Here are the surface energy, band gap and electron affinity for 19 films that contain selenium. All values were calculated with PBE, using GPAW 26.7.0.

| crystal | crystal structure | film | surface energy (J/m²) | band gap (eV) | electron affinity (eV) |
|---|---|---|---|---|---|
| Hg5Te3Se2(100) | C2 | 15.4 Å | 0.225 | 0.50 | 4.96 |
| Zn3CdHg2Se6(010) | Cm | 19.0 Å | 0.166 | 0.67 | 4.81 |
| ZnHgSe2(10-10) | P6_3mc | 11.0 Å | 0.212 | 0.57 | 4.78 |
| InCuSeS(11-20) | P3m1 | 8.0 Å | 0.233 | 0.25 | 4.66 |
| CdSe2(001) | Pa-3 | 6.7 Å | 0.132 | 0.80 | 4.27 |
| BaAg2SnSe4(010) | I222 | 11.6 Å | 0.153 | 1.08 | 4.23 |
| Sb4Te3Se3(010) | C2/m | 8.3 Å | 0.173 | 0.96 | 3.99 |
| SnPb3Te3Se(110) | P4/mmm | 9.7 Å | 0.153 | 0.25 | 3.95 |
| ZnHgSeS(11-20) | P3m1 | 4.1 Å | 0.148 | 2.06 | 3.93 |
| Cd2HgTe2Se(100) | I-4m2 | 4.6 Å | 0.146 | 1.50 | 3.78 |
| ZnCdSe2(11-20) | R3m | 4.2 Å | 0.203 | 2.09 | 3.73 |
| ZnCd2SeS2(010) | Imm2 | 4.1 Å | 0.260 | 1.84 | 3.72 |
| Zn4Te2SeS(010) | Cm | 8.3 Å | 0.245 | 1.88 | 3.64 |
| Mg2GeSe3(11-20) | P-3m1 | 3.9 Å | 0.243 | 2.07 | 3.57 |
| BeSe(110) | zinc blende | 14.6 Å | 0.495 | 2.38 | 3.56 |
| Li3PSe2S2(100) | P-42_1m | 6.2 Å | 0.186 | 2.45 | 3.45 |
| Y2Se2S(11-20) | P-6m2 | 6.6 Å | 0.656 | 0.30 | 3.38 |
| CdPbTeSe(11-20) | R3m | 6.5 Å | 0.161 | 1.62 | 3.35 |
| ZnBeSe2(11-20) | P3m1 | 7.7 Å | 0.253 | 2.66 | 3.27 |

Hg5Te3Se2(100) has the largest electron affinity in the table, 4.96 eV, and ZnBeSe2(11-20) the smallest, 3.27 eV. Crystals with a larger electron affinity mostly have a smaller band gap.

Compare ZnHgSeS(11-20) and Y2Se2S(11-20): the electron affinity is larger for ZnHgSeS(11-20) (3.93 eV, against 3.38 eV), but the band gap is larger (2.06 eV, against 0.30 eV). The 5 crystals that contain mercury have a mean electron affinity of 4.45 eV, the others one of 3.77 eV. With electron affinities of 3.38 eV and 3.35 eV, Y2Se2S(11-20) and CdPbTeSe(11-20) hardly differ in this respect. In band gap, though, they are clearly apart: 0.30 eV for Y2Se2S(11-20) and 1.62 eV for CdPbTeSe(11-20).